Calculations with PBEsol in the unnamed code give the maximum atomic spin moment and substitution energy of 16 point defects in crystals that contain niobium. The table collects the results.

```
crystal,crystal structure,defect,max. spin moment of an atom (μB),substitution energy (eV)
Nb2W2CN3,Pm,"Mn-doped, cell of 24 atoms",2.2,0.433
TaNbCo8Mo2,P3m1,"Cr-doped, cell of 36 atoms",1.8,0.598
Nb4VSe8,P6_3/mmc,"P-doped, cell of 26 atoms",1.5,1.284
NbAlCo2,Heusler,"Ge-doped, cell of 32 atoms",1.1,0.568
LaNbO4,I4_1/a,"Re-doped, cell of 48 atoms",0.9,5.659
Nb2Cu3O8,P-1,"W-doped, cell of 26 atoms",0.6,0.996
Ta3NbO10,Amm2,"N-doped, cell of 28 atoms",0.5,5.115
Ba2LaNbO6,C2/m,"P-doped, cell of 40 atoms",0.5,6.558
NbPS4,I-4,"Mo-doped, cell of 48 atoms",0.4,1.195
Y2TaNbO8,C2,"Br-doped, cell of 24 atoms",0.3,5.538
TaNbAl2O8,Cm,"Zn-doped, cell of 36 atoms",0.2,6.165
Ba3Nb2O8,R-3m,"Sn-doped, cell of 26 atoms",0.2,7.130
NbVC2,P-6m2,"N-doped, cell of 36 atoms",0.2,-2.313
YNbGe2O8,I-4,"In-doped, cell of 24 atoms",0.1,1.882
NbAlO4,Pbcn,"Zn-doped, cell of 48 atoms",0.1,6.022
Nb3ReSe8,–,"Ta-doped, sheet, cell of 36 atoms",0.0,0.091
```

No clear connection between the substitution energy and the maximum atomic spin moment can be seen here. Here the defects carry no charge. Their energies are referenced to the pure elements, with which atoms are exchanged.